# Calculated values of mean nearest-neighbour distance, longitudinal speed of sound and Debye temperature for a set of crystals of four elements

Here you will find 9 crystals of four elements together with their mean nearest-neighbour distance, longitudinal speed of sound and Debye temperature. Every value comes from a PBEsol calculation run in the unnamed code.

```
crystal	structure	mean nearest-neighbour distance (Å)	longitudinal speed of sound (km/s)	elastic Debye temperature (K)
Zr2VCN2	P3m1	2.186	8.39	731
ZrNbV2N4	P4/mmm	2.118	8.27	717
ZrAlCN	R3m	2.182	8.08	647
Zr2Nb2CN	P4mm	2.202	6.46	460
AlIn2BP4	Cm	2.219	5.84	391
BeAg2SnS4	I-4	2.245	4.57	260
AlGa2In3Sb6	C222	2.707	3.80	221
In2Cu2SnSb	P-4m2	2.750	3.48	176
RbAuIBr2	P-1	2.705	1.96	99
```

Crystals with a larger mean nearest-neighbour distance tend to have a lower longitudinal speed of sound, though not in every case. The trend does not hold for Zr2VCN2 and ZrNbV2N4. Zr2VCN2 has a larger mean nearest-neighbour distance than ZrNbV2N4 (2.186 Å and 2.118 Å). Its longitudinal speed of sound of 8.39 km/s is still higher than the 8.27 km/s of ZrNbV2N4. Among the crystals in the table, In2Cu2SnSb has the largest mean nearest-neighbour distance at 2.750 Å, and ZrNbV2N4 has the smallest at 2.118 Å.